### Calculated lattice parameter a, minimum optical phonon frequency and density of crystals with the half-Heusler structure

SevenNet 0.13.0 was used with SevenNet-l3i5 to calculate the lattice parameter a, minimum optical phonon frequency and density of the 16 crystals with the half-Heusler structure tabulated below.

\begin{tabular}{lrrr}
\hline
crystal & a (Å) & min. optical phonon at Γ (cm⁻¹) & density (g/cm³) \\
\hline
ErZnPb & 6.64 & 108.87 & 9.960 \\
YNiBi & 6.50 & 120.54 & 8.640 \\
PtSiPb & 6.40 & 31.93 & 10.887 \\
HfCoBi & 6.39 & -91.42 & 11.372 \\
MgNiBi & 6.27 & 141.93 & 7.858 \\
ScNiBi & 6.25 & 154.24 & 8.492 \\
MnPdSb & 6.25 & 125.99 & 7.714 \\
TiVSi & 5.95 & 166.31 & 4.002 \\
MnNiSb & 5.89 & 160.99 & 7.639 \\
MnPtSi & 5.88 & 135.03 & 9.066 \\
MnCoTe & 5.86 & 169.37 & 7.951 \\
AlCoRu & 5.70 & 177.37 & 6.698 \\
AlGaCo & 5.67 & 189.68 & 5.675 \\
MnCoSe & 5.63 & 115.60 & 7.184 \\
MnCoS & 5.44 & -106.61 & 6.032 \\
VNiP & 5.39 & 206.54 & 5.962 \\
\hline
\end{tabular}

The values of density span from 4.002 g/cm³ (TiVSi) up to 11.372 g/cm³ (HfCoBi). There is a broad tendency for a higher density to go with a larger lattice parameter a.

One counter-example is MnCoSe, whose density of 7.184 g/cm³ is higher than the 4.002 g/cm³ of TiVSi. Even so, its lattice parameter a is smaller, at 5.63 Å compared with 5.95 Å. A further case is MnPtSi, whose density (9.066 g/cm³) is higher than that of MgNiBi (7.858 g/cm³) but whose lattice parameter a (5.88 Å) is smaller than that of MgNiBi (6.27 Å). Along MnCoS 6.032 g/cm³, MnCoSe 7.184 g/cm³, MnCoTe 7.951 g/cm³, where one element is swapped for its heavier group neighbour at each step, the density rises steadily. Imaginary phonon frequencies appear in the table with a minus sign. A structure with one or more of these is not stable in this form.